Computed volume per atom and bulk modulus for crystals that contain cadmium

For this numerical experiment the volume per atom and bulk modulus of 9 crystals that contain cadmium were calculated with PBE, using VASP, and the results are collected in the following table. No calculation was needed for the mean atomic mass, which is obtained directly from the chemical formula.

```
crystal               volume per atom (Å³)  mean atomic mass (u)  bulk modulus (GPa)
BaCd2Sb2 (P-3m1)                    33.521                121.13                  36
CdPd (WC type)                      17.866                109.41                 102
CsCdI2Cl (Pmmm)                     39.200                106.91                  18
CdPb2S3 (P-3m1)                     24.861                103.83                  59
YCdPd (half-Heusler)                24.792                102.58                  69
CdHgS2 (R3m)                        26.552                 94.28                  52
MnCdSe2 (R3m)                       27.737                 81.32                  47
CdPdO2 (Pmna)                       14.606                 62.71                 125
CdCl2 (I-42d)                       34.434                 61.10                   4
```

Crystals with a larger volume per atom tend to have a lower bulk modulus, although the trend is not strict. An exception to the trend appears when CsCdI2Cl is compared with CdCl2. The volume per atom of CsCdI2Cl, 39.200 Å³, is larger than that of CdCl2, 34.434 Å³, and still its bulk modulus is higher, 18 GPa against 4 GPa.

The mean bulk modulus amounts to 99 GPa among the 3 crystals that contain palladium and to 36 GPa among the remaining ones. Within the table, CdPdO2 has the highest bulk modulus, at 125 GPa, while CdCl2 has the lowest, at 4 GPa.